Below are 10 crystals that contain tellurium. The volume per atom and density shown for them are r2SCAN results from the unnamed code. One column is different. The mean atomic mass comes from the formula, not from the calculations.

| crystal | volume per atom (Å³) | density (g/cm³) | mean atomic mass (u) |
|---|---|---|---|
| ZnSn2Pb3Te6 (C2/m) | 32.3 | 7.241 | 140.8 |
| Cd2Hg3Te3Se2 (Cm) | 32.8 | 6.921 | 136.7 |
| Ba3SrTe4 (Pm-3m) | 42.6 | 4.922 | 126.3 |
| In2SnTe (I-42d) | 36.5 | 5.407 | 119.0 |
| Cd4Te3Se (P-43m) | 33.6 | 5.634 | 113.9 |
| CdCuAgGeTe4 (I-4) | 30.4 | 5.924 | 108.4 |
| GeTe (zinc blende) | 37.7 | 4.408 | 100.1 |
| Mg2Cd3Te3Se2 (Cm) | 31.6 | 4.872 | 92.7 |
| Cd5Te2S3 (R3m) | 29.1 | 5.215 | 91.3 |
| Na3VTe4 (P-43m) | 53.6 | 2.443 | 78.8 |

Put the density next to the mean atomic mass. Where the density is higher, the mean atomic mass is mostly higher as well. CdCuAgGeTe4 and Ba3SrTe4 break the pattern. The density of CdCuAgGeTe4 is higher: 5.924 g/cm³ against 4.922 g/cm³. But its mean atomic mass is lower: 108.4 u against 126.3 u. Compare Ba3SrTe4 with CdCuAgGeTe4. The atoms of Ba3SrTe4 weigh more on average. But they have more room each: 42.6 Å³ versus 30.4 Å³. Since density is mass per atom over volume per atom, that volume wins out. So Ba3SrTe4 ends up less dense. Ba3SrTe4 and Mg2Cd3Te3Se2 almost match in density: 4.922 g/cm³ against 4.872 g/cm³. In mean atomic mass they differ clearly: 126.3 u against 92.7 u. In the table, ZnSn2Pb3Te6 has the highest density. That value is 7.241 g/cm³. At the other end sits Na3VTe4, with 2.443 g/cm³.